Calculations with r2SCAN+rVV10 in VASP gave the band gap and mean nearest-neighbour distance of the 10 crystals that contain oxygen listed here.

| crystal | structure | band gap (eV) | mean nearest-neighbour distance (Å) |
|---|---|---|---|
| Sn8TeO7 | Cm | 1.11 | 2.17 |
| Ge2N2O | Imm2 | 3.18 | 1.79 |
| TaSbO5 | I4mm | 2.52 | 1.89 |
| Sn4Te2Se3SO2 | Pm | 0.00 | 2.41 |
| TiGeO3 | cubic perovskite | 2.37 | 2.08 |
| Hg2O | Pn-3m | 0.00 | 2.24 |
| TiBiO3 | R3m | 0.00 | 2.03 |
| AlClO | Pmmn | 6.71 | 2.00 |
| SnO | Pbcm | 1.85 | 2.13 |
| BaO2 | I4/mmm | 2.60 | 1.89 |

- At 2.41 Å, Sn4Te2Se3SO2 showed the largest mean nearest-neighbour distance of the table. Ge2N2O showed the smallest mean nearest-neighbour distance, at 1.79 Å.
- Crystals with a larger mean nearest-neighbour distance mostly had a smaller band gap.
- Sn8TeO7 was an exception when compared with TiBiO3. Its mean nearest-neighbour distance was larger, 2.17 Å against 2.03 Å, and yet its band gap was larger, 1.11 eV against 0.00 eV.